### Crystals that contain yttrium: calculated band gap on the k-point mesh and maximum atomic spin moment

The band gap on the k-point mesh and maximum atomic spin moment shown here for 12 crystals that contain yttrium were not measured but calculated, with r2SCAN as implemented in VASP 6.6.1. The calculations used structures that had previously been relaxed with PBE+U. Gaps under 0.1 eV are given as zero. Unlike the other columns, the mean atomic mass was derived from the formula of each crystal rather than calculated.

```json
[
  {"crystal": "YV2F11", "structure": "I4/mcm", "gap on the k-point mesh (eV)": 0.7, "mean atomic mass (u)": 28.6, "max. spin moment of an atom (μB)": 0.98},
  {"crystal": "YMgV2O6", "structure": "P2_1", "gap on the k-point mesh (eV)": 0.3, "mean atomic mass (u)": 31.1, "max. spin moment of an atom (μB)": 1.72},
  {"crystal": "NaYNi2F8", "structure": "I422", "gap on the k-point mesh (eV)": 2.3, "mean atomic mass (u)": 31.8, "max. spin moment of an atom (μB)": 1.77},
  {"crystal": "YVO4", "structure": "I4_1/amd", "gap on the k-point mesh (eV)": 3.1, "mean atomic mass (u)": 34.0, "max. spin moment of an atom (μB)": 0.00},
  {"crystal": "Y2MnFeO6", "structure": "P2_1/c", "gap on the k-point mesh (eV)": 0.0, "mean atomic mass (u)": 38.5, "max. spin moment of an atom (μB)": 4.03},
  {"crystal": "Y2CrMoO7", "structure": "Imma", "gap on the k-point mesh (eV)": 0.0, "mean atomic mass (u)": 39.8, "max. spin moment of an atom (μB)": 2.93},
  {"crystal": "YVRu2O7", "structure": "C2/c", "gap on the k-point mesh (eV)": 0.0, "mean atomic mass (u)": 41.3, "max. spin moment of an atom (μB)": 1.88},
  {"crystal": "Y2FeSbO7", "structure": "Imma", "gap on the k-point mesh (eV)": 1.4, "mean atomic mass (u)": 42.5, "max. spin moment of an atom (μB)": 4.13},
  {"crystal": "Sr3YVO6", "structure": "C2/c", "gap on the k-point mesh (eV)": 0.7, "mean atomic mass (u)": 45.3, "max. spin moment of an atom (μB)": 1.76},
  {"crystal": "La2YMn2O7", "structure": "Cmcm", "gap on the k-point mesh (eV)": 0.0, "mean atomic mass (u)": 49.0, "max. spin moment of an atom (μB)": 4.10},
  {"crystal": "Lu2YFe3O9", "structure": "Cmc2_1", "gap on the k-point mesh (eV)": 0.8, "mean atomic mass (u)": 50.0, "max. spin moment of an atom (μB)": 4.05},
  {"crystal": "Y4Hf3MnO14", "structure": "R-3m", "gap on the k-point mesh (eV)": 2.5, "mean atomic mass (u)": 53.2, "max. spin moment of an atom (μB)": 2.94}
]
```

For these crystals, the band gap on the k-point mesh was not a useful guide to the maximum atomic spin moment, as the two showed no clear relation.